Table of ionisation energy, electron affinity and band gap for films with (110) faces

This table holds 8 films with (110) faces. Each row gives the ionisation energy, electron affinity and band gap, calculated with revTPSS in VASP 6.6.1. The crystal structures come from an earlier relaxation with r2SCAN.

| crystal | crystal structure | film | ionisation energy (eV) | electron affinity (eV) | band gap (eV) |
|---|---|---|---|---|---|
| Li2SiO3(110) | Cmc2_1 | 14.0 Å | 5.7 | 1.2 | 4.56 |
| LiSi2N3(110) | Cmc2_1 | 13.8 Å | 5.4 | 1.6 | 3.87 |
| NaNO2(110) | Imm2 | 14.8 Å | 5.7 | 3.1 | 2.69 |
| InAs(110) | zinc blende | 4.3 Å | 5.1 | 3.5 | 1.65 |
| Ag4WO4(110) | I4/mmm | 9.9 Å | 4.7 | 3.7 | 1.06 |
| MgTe2(110) | Pa-3 | 12.4 Å | 4.9 | 3.8 | 1.12 |
| CdGeAs2(110) | I-42d | 4.2 Å | 5.4 | 4.3 | 1.04 |
| TiSnS4(110) | Imma | 5.0 Å | 6.1 | 5.1 | 1.03 |

The band gap of Li2SiO3(110) is 4.56 eV. This is the largest value here. The smallest value belongs to TiSnS4(110), at 1.03 eV. As a rule, a larger band gap comes with a smaller electron affinity. The rule is a tendency, not a law. An exception is MgTe2(110) against Ag4WO4(110): MgTe2(110) has the larger band gap of the two (1.12 eV against 1.06 eV), yet its electron affinity of 3.8 eV is larger than that of Ag4WO4(110) (3.7 eV).